**Calculated band gaps, crystals of two elements**

We calculate band gaps for 8 crystals of two elements with vdW-DF-cx, running Quantum ESPRESSO, and list the results below. Before these calculations, another method, PBE, relaxes the crystal structures. Mean atomic mass needs no calculation. The formula fixes it.

| crystal | mean atomic mass (u) | band gap (eV) |
|---|---|---|
| PtGe2 (I4/mmm) | 113.45 | 0.000 |
| Ag3Pd (Pnnm) | 107.51 | 0.000 |
| WN (WC type) | 98.92 | 0.000 |
| CdS (zinc blende) | 72.23 | 0.904 |
| V2Mo (cubic Laves) | 65.94 | 0.000 |
| SiGe (zinc blende) | 50.36 | 0.576 |
| CrSi2 (P6_422) | 36.06 | 0.344 |
| SiC (zinc blende) | 20.05 | 1.337 |

We see a general tendency for a higher mean atomic mass to go with a smaller band gap. Compare CdS with CrSi2: the mean atomic mass of CdS is higher (72.23 u against 36.06 u), and still its band gap is larger, at 0.904 eV against 0.344 eV.